The table below lists the maximum gap near the Fermi level, distance to the site's neighbours and substitution energy of 6 tin-doped crystals. I calculated all values with PBEsol in VASP.

| crystal | crystal structure | defect | max. gap near the Fermi level (eV) | mean distance to neighbours (Å) | substitution energy (eV) |
|---|---|---|---|---|---|
| Si3Ge3N8 | Pm | Sn-doped, cell of 28 atoms | 2.75 | 1.982 | 3.940 |
| Al2GaInO6 | P-3m1 | Sn-doped, cell of 40 atoms | 1.91 | 2.030 | 5.849 |
| InGaZnO4 | R3m | Sn-doped, cell of 28 atoms | 0.78 | 2.039 | 1.881 |
| FeSbO3 | R3c | Sn-doped, cell of 30 atoms | 0.31 | 2.131 | 0.126 |
| AlN | wurtzite | Sn-doped, cell of 48 atoms | 3.08 | 2.154 | 5.457 |
| Al2GaP3 | C222 | Sn-doped, cell of 24 atoms | 1.44 | 2.536 | 1.949 |

As a rule, where the maximum gap near the Fermi level is larger, the substitution energy is higher too. Among the exceptions I count Sn-doped Si3Ge3N8 and Sn-doped Al2GaInO6. Here the crystal with the larger maximum gap near the Fermi level, Sn-doped Si3Ge3N8 (2.75 eV against 1.91 eV), has the lower substitution energy (3.940 eV against 5.849 eV). The highest substitution energy in the table belongs to Sn-doped Al2GaInO6 (5.849 eV), the lowest to Sn-doped FeSbO3 (0.126 eV). All defects here are neutral. Their energies refer to atoms exchanged with the pure elements.